The table below lists the maximum shift of a host atom and defect formation energy of 12 point defects in crystals that contain lanthanum, all calculated with r2SCAN in VASP.

```
crystal,crystal structure,defect,max. shift of a host atom (Å),defect formation energy (eV)
LaIn3,Cu3Au type,"In vacancy, cell of 31 atoms",0.04,0.666
LaAgSb2,P4/nmm,"Sb vacancy (8-fold site), cell of 31 atoms",0.05,1.250
LaMg2,cubic Laves,"La vacancy, cell of 23 atoms",0.06,2.163
LaYP2O8,I-4m2,"O vacancy (site 1 of 2), cell of 35 atoms",0.15,5.296
LaAlSi,I4_1md,"La-on-Al antisite, cell of 30 atoms",0.26,2.515
LaInO,P4/nmm,"H interstitial, cell of 25 atoms",0.26,-0.136
LaSb,rock salt,"Sb interstitial, cell of 33 atoms",0.27,6.171
La2MnSb4,P-4m2,"La interstitial, cell of 29 atoms",0.28,0.170
LaScAl2O6,Imm2,"Sc-on-La antisite, cell of 40 atoms",0.35,0.862
LaYO3,P2/m,"Y interstitial, cell of 31 atoms",0.39,5.497
La3AgSiS7,P6_3,"La interstitial, cell of 25 atoms",1.12,1.205
LaYH6O6,P-6,"Li interstitial, cell of 29 atoms",1.24,0.631
```

We see no clear connection between the defect formation energy and the maximum shift of a host atom here. The Li interstitial in LaYH6O6 comes out with the largest maximum shift of a host atom, at 1.24 Å, while the In vacancy in LaIn3 has the smallest maximum shift of a host atom, at 0.04 Å. The defect energies refer to neutral defects, with atoms taken from or given to the pure elements.